Calculations with PBEsol, carried out in GPAW, gave the elastic constant C33, elastic constant C44, bulk modulus and density of 9 crystals of four elements shown in the table.

```
crystal     structure  C33 (GPa)  C44 (GPa)  bulk modulus (GPa)  density (g/cm³)
RbKSn2O3         R-3m      43.66      15.32               28.22              4.4
MgZnAsI          P3m1      38.91       5.98               28.30              4.1
ScSnSe2I        I-4m2      76.37       7.45               41.31              4.6
Ca2Y2As2C       P-6m2     117.11      29.33               61.96              4.0
AlTlAsP          P3m1     129.03      24.26               63.38              5.6
Zn6TeSe3S2       P3m1     123.29      24.63               65.66              5.1
Y2ScAlO6          R-3     243.09      59.89              155.16              5.1
TiAlWC          P-3m1     321.32     150.04              174.06              8.5
SrHf2SnO6      P4/mmm     390.64      66.73              187.90              7.9
```

The density was highest for TiAlWC (8.5 g/cm³) and lowest for Ca2Y2As2C (4.0 g/cm³). In most cases, a higher elastic constant C33 was accompanied by a higher density. Compared with RbKSn2O3, Ca2Y2As2C had a higher elastic constant C33 (117.11 GPa against 43.66 GPa) but a lower density (4.0 g/cm³ against 4.4 g/cm³), contrary to the trend.